# Computed mean nearest-neighbour distance, density and minimum direct gap of crystals of two elements

Below are 17 crystals of two elements. Their mean nearest-neighbour distance, density and minimum direct gap come from calculations with AM05, run in VASP.

```
crystal	mean nearest-neighbour distance (Å)	density (g/cm³)	minimum direct gap (eV)
TiS2 (Pca2_1)	2.349	3.7	0.414
BSb (zinc blende)	2.266	6.1	2.706
Al2O3 (R-3c)	1.863	4.0	6.129
SiC (wurtzite)	1.883	3.2	3.871
GaN (wurtzite)	1.944	6.1	2.010
CdS (zinc blende)	2.535	4.8	1.109
BaO2 (Pnma)	1.800	5.7	3.618
SiGe7 (Pmm2)	2.440	4.9	0.253
BeO (P4_2/mnm)	1.620	2.9	7.194
SiC (P6_3mc)	1.884	3.2	3.020
GeTe (R3m)	2.824	6.3	0.555
Si5Ge (Pmma)	2.359	2.9	0.613
AlN (zinc blende)	1.895	3.2	4.130
BN (zinc blende)	1.561	3.5	8.782
SiGe3 (P-4m2)	2.429	4.6	0.603
NaI (rock salt)	3.245	3.6	3.649
BaTe3 (P-42_1m)	3.144	6.5	0.762
```

The largest mean nearest-neighbour distance in this set belongs to NaI, and the smallest mean nearest-neighbour distance belongs to BN. Their values are 3.245 Å and 1.561 Å. On the whole, a larger minimum direct gap goes with a smaller mean nearest-neighbour distance in this table. A few crystals may not follow this. The tendency does not hold everywhere. Take NaI and TiS2. The minimum direct gap of NaI is 3.649 eV and that of TiS2 is 0.414 eV, so NaI has the larger minimum direct gap. Even so, the mean nearest-neighbour distance of NaI is larger than that of TiS2, 3.245 Å compared with 2.349 Å. The minimum direct gap alone does not fix the mean nearest-neighbour distance. BaO2 and NaI have a similar minimum direct gap, 3.618 eV and 3.649 eV, and still a clearly different mean nearest-neighbour distance, 1.800 Å and 3.245 Å.